We calculated the mean nearest-neighbour distance and formation energy of 14 crystals of space group Pmc2_1 with PBEsol, using the unnamed code, and collected the results in the table below.

```
crystal    mean nearest-neighbour distance (Å)  formation energy (eV/atom)
HfPdSi2                                 2.5018                     -0.5274
Pd2SiGe                                 2.4513                     -0.5542
MgZnTe2                                 2.6684                     -0.5949
NiPdSi2                                 2.3249                     -0.5988
CoNiSi2                                 2.2549                     -0.6247
PdPtSi2                                 2.4247                     -0.6824
TiTaSi2                                 2.4752                     -0.6866
MgZnSe2                                 2.4722                     -0.9282
MgZnS2                                  2.3517                     -1.1160
Zr2S3O                                  2.3955                     -1.9931
MgZnO2                                  1.9673                     -2.0679
NbWO5                                   1.8330                     -2.2800
SrSc2NbO6                               2.1046                     -3.0985
CaF2                                    2.2499                     -3.7669
```

The mean nearest-neighbour distance mostly goes up with the formation energy. The tendency does not hold for NiPdSi2 and MgZnSe2. With -0.5988 eV/atom, NiPdSi2 has a higher formation energy than MgZnSe2 (-0.9282 eV/atom), while its mean nearest-neighbour distance, 2.3249 Å, is smaller than that of MgZnSe2 (2.4722 Å). By formation energy, HfPdSi2 comes out on top with -0.5274 eV/atom and CaF2 at the bottom with -3.7669 eV/atom.